## Calculated maximum shift of a host atom and defect formation energy of oxygen vacancies

This table gives calculated values of the maximum shift of a host atom and defect formation energy for 18 oxygen vacancies. The calculations used SevenNet-0 as implemented in SevenNet.

\begin{tabular}{lrrrr}
\hline
crystal & crystal structure & defect & max. shift of a host atom (Å) & defect formation energy (eV) \\
\hline
InGaZnO4 & Imma & O vacancy (next to 2 Ga, 1 In and 1 Zn), cell of 27 atoms & 0.885 & 4.33 \\
TiSi3O8 & C2/m & O vacancy (site 3 of 3), cell of 35 atoms & 0.536 & 5.24 \\
Al3GaO6 & R3 & O vacancy (site 2 of 2), cell of 39 atoms & 0.445 & 7.13 \\
SiGe3O8 & C2 & O vacancy (site 1 of 4), cell of 23 atoms & 0.438 & 3.43 \\
BaSrTi2O6 & I4mm & O vacancy (6-fold site), cell of 39 atoms & 0.371 & 4.77 \\
Al2SiO5 & Pnnm & O vacancy (site 2 of 4), cell of 31 atoms & 0.369 & 6.37 \\
Zn3CdO4 & P3m1 & O vacancy (site 3 of 4), cell of 31 atoms & 0.368 & 2.32 \\
Zr2HfTiO8 & Cmm2 & O vacancy (site 2 of 4), cell of 23 atoms & 0.317 & 5.48 \\
Cu4O3 & I4\_1/amd & O vacancy (site 1 of 2), cell of 27 atoms & 0.315 & 0.74 \\
ZnO & P4\_2/mnm & O vacancy, +3\% biaxial strain in the (001) plane, cell of 31 atoms & 0.302 & 4.46 \\
NaTiSi2O6 & C2/c & O vacancy (site 2 of 3), cell of 39 atoms & 0.258 & 5.68 \\
MgZnO2 & Cm & O vacancy (site 5 of 8), cell of 31 atoms & 0.241 & 5.51 \\
Sr2TiNbO6 & P4/mmm & O vacancy (next to 1 Nb and 1 Ti), cell of 29 atoms & 0.221 & 5.55 \\
ZrHf3O8 & I-42m & O vacancy (10-fold site), cell of 23 atoms & 0.204 & 6.51 \\
BaYCu2O5 & P4/mmm & O vacancy (site 2 of 2), cell of 35 atoms & 0.203 & 0.89 \\
CuO & P4\_2/mmc & O vacancy, cell of 31 atoms & 0.175 & 1.74 \\
LaCuO2 & R-3m & O vacancy, cell of 31 atoms & 0.175 & 4.84 \\
SrTiO3 & cubic perovskite & O vacancy, cell of 39 atoms & 0.134 & 4.93 \\
\hline
\end{tabular}

There is no obvious connection here between the defect formation energy and the maximum shift of a host atom. The highest defect formation energy in the table belongs to the O vacancy in Al3GaO6 (7.13 eV), the lowest to the O vacancy in Cu4O3 (0.74 eV). Taking the 4 crystals that contain copper as a group, their mean defect formation energy is 2.05 eV. The remaining crystals average 5.12 eV.